The table below lists the density of states near the Fermi level and degree of spin polarisation near the Fermi level of 11 crystals that contain iron, calculated with PBEsol in VASP.

```
crystal     structure  DOS within 0.2 eV of the Fermi level (states/eV per atom)  degree of spin polarisation (%)
SrCaNbFeO6      F-43m                                                       0.37                            99.98
Mn2FeAuO6          R3                                                       0.36                            99.89
InFe2P           P2_1                                                       0.70                            58.38
MnFeSeS           R3m                                                       0.49                            45.70
FeNiPBr          P3m1                                                       0.84                            42.16
Fe3Ni2           Immm                                                       0.92                            38.24
MnFe2NiGe2       P3m1                                                       0.87                            26.87
Mn3FeNi3Pt      P-4m2                                                       1.02                            17.18
VFeCu2Sb2        P4mm                                                       1.20                            16.04
MnFe2       CdI2 type                                                       1.49                            10.86
FeNi3PtIr3      P-4m2                                                       1.16                             3.99
```

The crystals SrCaNbFeO6 and FeNi3PtIr3 mark the two ends of the range in degree of spin polarisation near the Fermi level, with 99.98 % and 3.99 %, respectively. Crystals with a higher degree of spin polarisation near the Fermi level tend to have a lower density of states near the Fermi level, although the relation is not strict. The trend does not hold for all pairs. The degree of spin polarisation near the Fermi level of SrCaNbFeO6 is higher than that of Mn2FeAuO6 (99.98 % against 99.89 %), but its density of states near the Fermi level is higher (0.37 states/eV per atom against 0.36 states/eV per atom). Averaged over the 5 crystals that contain nickel, the degree of spin polarisation near the Fermi level is 25.69 %. The average for the other crystals is 55.14 %. Whether all of these crystals can actually be made is not addressed by calculations of this kind. Several exist only on paper.